For this entry we calculated the density of states near the Fermi level, distance to the site's neighbours and substitution energy of 6 boron-doped crystals that contain carbon, using r2SCAN as implemented in VASP.

| crystal | crystal structure | defect | DOS within 0.4 eV of the Fermi level (states/eV per atom) | mean distance to neighbours (Å) | substitution energy (eV) |
|---|---|---|---|---|---|
| Hf2SiC | Imm2 | B-doped, cell of 32 atoms | 0.626 | 2.076 | -0.49 |
| TiTaCN | R3m | B-doped, cell of 28 atoms | 0.312 | 2.180 | 0.63 |
| Hf6C5 | C2/m | B-doped, cell of 33 atoms | 0.208 | 2.334 | 1.39 |
| Hf3TiC4 | Pm-3m | B-doped, cell of 32 atoms | 0.151 | 2.326 | 1.34 |
| Hf3CN2 | P2/m | B-doped, cell of 24 atoms | 0.218 | 2.289 | 2.32 |
| TaSi4C5 | P3m1 | B-doped, cell of 40 atoms | 0.168 | 2.043 | 1.30 |

No crystal in the table has a distance to the site's neighbours above that of B-doped Hf6C5 (2.334 Å) or below that of B-doped TaSi4C5 (2.043 Å). There is a rough trend in the table: a higher substitution energy mostly comes with a larger distance to the site's neighbours. Take B-doped Hf3CN2 (substitution energy 2.32 eV, distance to the site's neighbours 2.289 Å) and B-doped Hf6C5 (substitution energy 1.39 eV, distance to the site's neighbours 2.334 Å). The first has the higher substitution energy, but its distance to the site's neighbours is smaller, which goes against the trend.